## Results for germanium vacancies in crystals that contain germanium: maximum shift of a host atom and outward shift of the neighbours

I calculated the maximum shift of a host atom and outward shift of the neighbours of 12 germanium vacancies in crystals that contain germanium with PBE, using the unnamed code, and the values are collected below.

| crystal | crystal structure | defect | max. shift of a host atom (Å) | mean outward shift of neighbours (Å) |
|---|---|---|---|---|
| Si4Ge5Sn | I-4m2 | Ge vacancy (site 1 of 3), cell of 29 atoms | 2.44 | -0.651 |
| Si2GeSnC2 | P3m1 | Ge vacancy (site 1 of 2), cell of 47 atoms | 0.54 | -0.473 |
| SiGe6 | C2/m | Ge vacancy (site 5 of 6), cell of 41 atoms | 0.39 | -0.323 |
| SiGe4Sn3 | Cm | Ge vacancy (next to 3 Ge and 1 Si), −0.5% biaxial strain in the (11-20) plane, cell of 31 atoms | 0.67 | -0.323 |
| Si3Ge2 | Imm2 | Ge vacancy (site 4 of 4), cell of 29 atoms | 0.33 | -0.231 |
| SiGe3 | R-3m | Ge vacancy (site 2 of 3), +1% biaxial strain in the (0001) plane, cell of 31 atoms | 0.28 | -0.151 |
| Ta5Ge3 | I4/mcm | Ge vacancy (9-fold site), cell of 31 atoms | 0.18 | -0.096 |
| GeC7 | P-43m | Ge vacancy, cell of 63 atoms | 0.07 | -0.075 |
| Ta3SiGe5 | C2 | Ge vacancy (next to 5 Ge and 5 Ta), cell of 26 atoms | 0.19 | -0.042 |
| Si2GeO6 | C2 | Ge vacancy, cell of 35 atoms | 0.16 | 0.002 |
| Si3Ge3N8 | Pm | Ge vacancy (site 2 of 3), cell of 41 atoms | 0.20 | 0.044 |
| GeSnO4 | Cmmm | Ge vacancy, cell of 23 atoms | 0.26 | 0.157 |

As a tendency, the crystals whose outward shift of the neighbours is larger have a smaller maximum shift of a host atom. The Ge vacancy in GeSnO4 and the Ge vacancy in GeC7 go against this. The Ge vacancy in GeSnO4 has the larger outward shift of the neighbours of the two (0.157 Å against -0.075 Å), but its maximum shift of a host atom of 0.26 Å is larger than the 0.07 Å of the Ge vacancy in GeC7. The mean maximum shift of a host atom is 0.98 Å for the 4 crystals that contain tin and 0.23 Å for the remaining ones. The Ge vacancy in Si4Ge5Sn has the largest maximum shift of a host atom in the table (2.44 Å), and the Ge vacancy in GeC7 has the smallest maximum shift of a host atom (0.07 Å).